This table presents the density and volume per atom of 8 crystals of space group I4_1/amd. The values were computed with PBE using VASP 6.6.1. The mean atomic mass given in the table is derived from the composition rather than from the calculations.

| crystal | density (g/cm³) | volume per atom (Å³) | mean atomic mass (u) |
|---|---|---|---|
| Mg2Be | 1.6 | 20.09 | 19.21 |
| RuC2 | 8.1 | 8.59 | 41.70 |
| LaBe2 | 4.5 | 19.37 | 52.31 |
| Co | 8.2 | 11.97 | 58.93 |
| Be2Pt | 10.6 | 11.15 | 71.03 |
| SbSe2 | 6.1 | 25.36 | 93.23 |
| Ho4S | 8.2 | 27.93 | 138.36 |
| Pb | 10.3 | 33.30 | 207.20 |

As a rule, those crystals whose mean atomic mass is higher also have a density that is higher. Not every pair follows the trend. SbSe2, whose mean atomic mass is higher than that of Co (93.23 u versus 58.93 u), has a density of 6.1 g/cm³, which is lower than the 8.2 g/cm³ found for Co. The difference in density between SbSe2 and Co is explained by the space the atoms occupy. The volume per atom of SbSe2 is 25.36 Å³ against 11.97 Å³, which more than offsets its heavier atoms. For the 3 crystals that contain beryllium, the density averages 5.6 g/cm³. The other crystals have a mean value of 8.2 g/cm³. Among the crystals in the table, Be2Pt has the highest density, at 10.6 g/cm³, while Mg2Be has the lowest, at 1.6 g/cm³.